Calculations with r2SCAN+D4 in the unnamed plane-wave code provide the density of states near the Fermi level and mean nearest-neighbour distance of the 6 crystals of three elements gathered in the table below. The mean atomic mass in the table is not a result of the calculations but follows directly from the chemical formula.

```
crystal   structure  DOS within 0.2 eV of the Fermi level (states/eV per atom)  mean nearest-neighbour distance (Å)  mean atomic mass (u)
GaCuO2         P3m1                                                      0.372                                 1.89                    41
CuSiO3       Pmn2_1                                                      0.294                                 1.65                    28
Ga2PN          P3m1                                                      0.061                                 2.06                    46
Hg2AsI          R3m                                                      0.056                                 2.68                   151
InBAs2          R3m                                                      0.051                                 2.22                    69
GaIn2Sb3       P3m1                                                      0.022                                 2.74                   111
```

Comparing the mean nearest-neighbour distance with the density of states near the Fermi level, one finds that a larger mean nearest-neighbour distance goes with a lower density of states near the Fermi level in most of the table. The tendency does not hold everywhere. Compared with CuSiO3, GaCuO2 has the larger mean nearest-neighbour distance (1.89 Å against 1.65 Å) but a density of states near the Fermi level that is higher, 0.372 states/eV per atom against 0.294 states/eV per atom. Among these crystals the density of states near the Fermi level is highest for GaCuO2, at 0.372 states/eV per atom, and lowest for GaIn2Sb3, at 0.022 states/eV per atom.